### Calculated minimum direct gaps in crystals that contain lead

Calculations with HSE06 in VASP gave minimum direct gaps for 8 crystals that contain lead. The table collects the results. Relaxation of the structures was done separately, with PBEsol. The column of mean atomic mass needs no calculation. The formula fixes it.

| crystal | mean atomic mass (u) | minimum direct gap (eV) |
|---|---|---|
| InPbI3 (Cmcm) | 140.54 | 2.31 |
| SnPb2Se3 (P-3m1) | 128.34 | 0.28 |
| SrPbAsI (Pmm2) | 124.16 | 1.63 |
| TiPbSeO2 (P4mm) | 73.21 | 1.90 |
| Ti2SnPb3O9 (Pmm2) | 65.34 | 3.24 |
| PbTiO3 (R3m) | 60.61 | 3.40 |
| CaZrSnPbO6 (F-43m) | 55.32 | 4.78 |
| Li2GePbS4 (I-4) | 52.74 | 2.62 |

In most pairs of crystals, the one with the higher mean atomic mass has the smaller minimum direct gap. The tendency fails for InPbI3 and SrPbAsI. The mean atomic mass is 140.54 u for InPbI3 and 124.16 u for SrPbAsI. The minimum direct gap is 2.31 eV for InPbI3 and 1.63 eV for SrPbAsI, so that of InPbI3 is larger. At 4.78 eV, CaZrSnPbO6 has the largest minimum direct gap in the table. At the other end stands SnPb2Se3, with 0.28 eV. Whether these crystals can all be made is not shown by such calculations. Some are purely hypothetical.